For 6 crystals that contain magnesium, the band gap and effective electron mass were calculated with RPBE using GPAW. The results are given below. Structural relaxation preceded these calculations and was carried out with r2SCAN. No calculation is involved in the mean atomic mass, which is determined by the formula.

```
crystal,mean atomic mass (u),band gap (eV),electron mass (mₑ)
MgPbSe2 (P6_3mc),97.4,1.42,0.840
Sr4MgCdSi4O14 (P-4),34.3,4.21,0.496
Sr2MgTeO6 (Fm-3m),42.3,2.78,0.386
Ba2MgTeO6 (Fm-3m),52.3,2.27,0.355
MgGe2TeO6 (Fm-3m),39.3,2.14,0.333
MgHgSe2 (P6_3mc),95.7,0.38,0.056
```

Of the crystals listed, Sr4MgCdSi4O14 has the largest band gap (4.21 eV) and MgHgSe2 the smallest band gap (0.38 eV). Across the table, the mean atomic mass generally falls as the band gap rises. The tendency does not hold for MgPbSe2 and MgHgSe2. Although MgPbSe2 has the larger band gap, 1.42 eV compared with 0.38 eV, its mean atomic mass of 97.4 u is higher than the 95.7 u of MgHgSe2. With RPBE, calculated band gaps are typically below the measured values.